## Calculated defect formation energy, density of states near the Fermi level and maximum shift of a host atom of point defects in crystals that contain tellurium

The table below lists the defect formation energy, density of states near the Fermi level and maximum shift of a host atom of 7 point defects in crystals that contain tellurium, calculated with LDA in CP2K 2026.2.

```json
[
  {"crystal": "SnTe2", "crystal structure": "CdI2 type", "defect": "Sn-on-Te antisite, cell of 27 atoms", "defect formation energy (eV)": 0.9, "DOS within 0.4 eV of the Fermi level (states/eV per atom)": 0.556, "max. shift of a host atom (Å)": 0.075},
  {"crystal": "NiTe2", "crystal structure": "CdI2 type", "defect": "Ni vacancy, cell of 26 atoms", "defect formation energy (eV)": 0.5, "DOS within 0.4 eV of the Fermi level (states/eV per atom)": 0.550, "max. shift of a host atom (Å)": 0.125},
  {"crystal": "TiMoTe4", "crystal structure": "P-6m2", "defect": "Mo-on-Ti antisite, +1.5% biaxial strain in the (0001) plane, cell of 24 atoms", "defect formation energy (eV)": 1.8, "DOS within 0.4 eV of the Fermi level (states/eV per atom)": 0.441, "max. shift of a host atom (Å)": 0.018},
  {"crystal": "ZrTe2", "crystal structure": "CdI2 type", "defect": "Te interstitial, cell of 28 atoms", "defect formation energy (eV)": 3.2, "DOS within 0.4 eV of the Fermi level (states/eV per atom)": 0.446, "max. shift of a host atom (Å)": 0.373},
  {"crystal": "ZrMoTe2Se2", "crystal structure": "Pm", "defect": "Se-on-Te antisite (3-fold site), cell of 24 atoms", "defect formation energy (eV)": -0.5, "DOS within 0.4 eV of the Fermi level (states/eV per atom)": 0.483, "max. shift of a host atom (Å)": 0.146},
  {"crystal": "CdPbTe2", "crystal structure": "R-3m", "defect": "Pb-on-Cd antisite, cell of 28 atoms", "defect formation energy (eV)": -0.1, "DOS within 0.4 eV of the Fermi level (states/eV per atom)": 0.170, "max. shift of a host atom (Å)": 0.120},
  {"crystal": "SnTeS", "crystal structure": "P3m1", "defect": "Te-on-S antisite (site 1 of 2), cell of 24 atoms", "defect formation energy (eV)": 0.6, "DOS within 0.4 eV of the Fermi level (states/eV per atom)": 0.362, "max. shift of a host atom (Å)": 0.137}
]
```

The highest density of states near the Fermi level in the table belongs to the Sn-on-Te antisite in SnTe2, with 0.556 states/eV per atom. At the other end of the range lies the Pb-on-Cd antisite in CdPbTe2, with 0.170 states/eV per atom. No consistent tendency in the defect formation energy can be read from the density of states near the Fermi level for this set of crystals.